**A table of volume per atom, density of states near the Fermi level, Young's modulus and transverse speed of sound for crystals that contain nickel**

Using LDA as implemented in GPAW, we computed the volume per atom, density of states near the Fermi level, Young's modulus and transverse speed of sound of 9 crystals that contain nickel, and the table shows them side by side.

| crystal | structure | volume per atom (Å³) | DOS within 0.2 eV of the Fermi level (states/eV per atom) | Young's modulus (GPa) | transverse speed of sound (km/s) |
|---|---|---|---|---|---|
| MgNiP | half-Heusler | 13.799 | 0.50 | 122.50 | 3.16 |
| AlNiCu | Imm2 | 11.359 | 0.45 | 152.71 | 2.78 |
| HfNi2 | cubic Laves | 12.879 | 0.67 | 251.81 | 2.75 |
| TiGaNi2 | Heusler | 11.917 | 0.81 | 163.87 | 2.71 |
| YNi2 | cubic Laves | 14.174 | 0.48 | 152.07 | 2.67 |
| HfAlNi2 | Heusler | 13.254 | 0.69 | 137.20 | 2.22 |
| LaNi2 | cubic Laves | 15.277 | 0.59 | 100.94 | 1.99 |
| Cd3Ni | Cu3Au type | 16.290 | 0.40 | 94.36 | 1.85 |
| NiGe | CsCl type | 12.192 | 0.47 | 48.91 | 1.37 |

A higher Young's modulus generally goes with a higher transverse speed of sound here, although individual crystals may not follow it. TiGaNi2 and MgNiP do not fit the pattern. The Young's modulus of TiGaNi2, 163.87 GPa, is higher than that of MgNiP, 122.50 GPa, but its transverse speed of sound is lower: 2.71 km/s versus 3.16 km/s. Across the table, Young's moduli run from 48.91 GPa for NiGe to 251.81 GPa for HfNi2.